Computed density and volume per atom of crystals that contain osmium

The following table covers 12 crystals that contain osmium and gives their density and volume per atom as calculated with SevenNet-l3i5 in SevenNet 0.13.0. The calculations do not produce the mean atomic mass. The formula determines it.

```
crystal     structure  density (g/cm³)  mean atomic mass (u)  volume per atom (Å³)
Fe3OsB8          Amm2            7.617                    37                  8.07
NbCo3Cu3Os      P-4m2           10.870                    81                 12.42
TaOsSb2O8         I-4            7.736                    62                 13.28
OsSi            P2_13           13.141                   109                 13.79
Os4Si3Ge           R3           13.637                   115                 13.97
Al2Os          I4/mmm            9.596                    81                 14.09
Os2P2NCl           Pc            9.406                    82                 14.47
OsS2             Pnnm            8.976                    85                 15.69
Zr2CuOs        P4/mmm           10.184                   109                 17.78
Ga3Os        P4_2/mnm            9.028                   100                 18.37
OsSbS          P2_1/c           10.019                   115                 19.01
FeOsSb3As          Pm            9.685                   114                 19.61
```

The mean atomic mass and the volume per atom mostly increase together across the table. Compare Os4Si3Ge and Ga3Os. The mean atomic mass of Os4Si3Ge is higher, 115 u against 100 u, yet its volume per atom of 13.97 Å³ is smaller than the 18.37 Å³ of Ga3Os. Similar mean atomic masses, 115 u for Os4Si3Ge and 114 u for FeOsSb3As, go with distinct volumes per atom, 13.97 Å³ and 19.61 Å³.